Mean nearest-neighbour distance and maximum atomic spin moment of crystals that contain manganese from calculation

The following table gives calculated values of mean nearest-neighbour distance and maximum atomic spin moment for 9 crystals that contain manganese. The calculations were carried out in VASP at the PBEsol level.

```
crystal     structure  mean nearest-neighbour distance (Å)  max. spin moment of an atom (μB)
MnCrB7C            Pm                               1.7617                              0.50
MnCrGe       P6_3/mmc                               2.3916                              1.19
MnCoP            Pnma                               2.2297                              2.58
SrMn2O3          Cmmm                               2.0299                              3.20
Na2MnCoO4       I-4m2                               1.9355                              3.24
MnAlNi2       Heusler                               2.4737                              3.26
YbMn2Sb2        P-3m1                               2.7004                              3.65
YbMn2BiSb        P3m1                               2.7360                              3.73
Mn2NiCuSb2        R3m                               2.5290                              3.85
```

At the upper end of the maximum atomic spin moment values stands Mn2NiCuSb2 with 3.85 μB, and at the lower end stands MnCrB7C with 0.50 μB. The maximum atomic spin moment and the mean nearest-neighbour distance broadly rise together: crystals whose maximum atomic spin moment is larger usually also have a larger mean nearest-neighbour distance. One pair that departs from this trend is Na2MnCoO4 and MnCrGe. Although the maximum atomic spin moment of Na2MnCoO4 is larger (3.24 μB compared with 1.19 μB), its mean nearest-neighbour distance of 1.9355 Å is smaller than the 2.3916 Å found for MnCrGe. Averaged over the 3 crystals that contain antimony, the maximum atomic spin moment comes to 3.74 μB, compared with 2.33 μB for the others. With maximum atomic spin moment values of 3.20 μB and 3.26 μB, SrMn2O3 and MnAlNi2 are nearly equal in this respect, while their mean nearest-neighbour distance values, 2.0299 Å and 2.4737 Å, are clearly apart.